# Table of minimum direct gaps for crystals of three elements

For this report I calculated the minimum direct gaps of 11 crystals of three elements with HSE06, using the unnamed code, and the results are collected in the table. The crystal structures used here had already been relaxed with r2SCAN+rVV10. The column with the mean atomic mass only depends on the formula, so it is not a calculated result.

```
crystal	structure	mean atomic mass (u)	minimum direct gap (eV)
Bi2Te2Se	R-3m	150.4	0.674
GeBi2Te4	R-3m	143.0	1.054
GeBi2Se4	R3m	115.2	0.495
Ge2As2Te5	P-3m1	103.7	0.610
HgGeS	P3m1	101.8	1.693
AlGeTe3	P-31m	96.5	1.775
Sc2Te2Se	R-3m	84.8	1.752
Sc2GeSe4	R3m	68.3	1.366
GePS3	Pc	40.0	2.973
GaBP2	P-6m2	35.6	1.271
SiPS3	Pc	31.0	2.471
```

In general I found that a higher mean atomic mass goes together with a smaller minimum direct gap, but not in every case. For AlGeTe3 and GaBP2, the relation is reversed. The mean atomic mass of AlGeTe3 is higher (96.5 u against 35.6 u), but its minimum direct gap is larger (1.775 eV against 1.271 eV). A further exception in my data is Bi2Te2Se compared with GeBi2Se4. Although the mean atomic mass of Bi2Te2Se is higher (150.4 u, against 115.2 u for GeBi2Se4), its minimum direct gap is larger, at 0.674 eV compared with 0.495 eV. If I only take the 3 crystals that contain sulfur, the mean minimum direct gap is 2.379 eV. The other crystals give a mean of 1.125 eV. The minimum direct gap ranges from 0.495 eV for GeBi2Se4 to 2.973 eV for GePS3.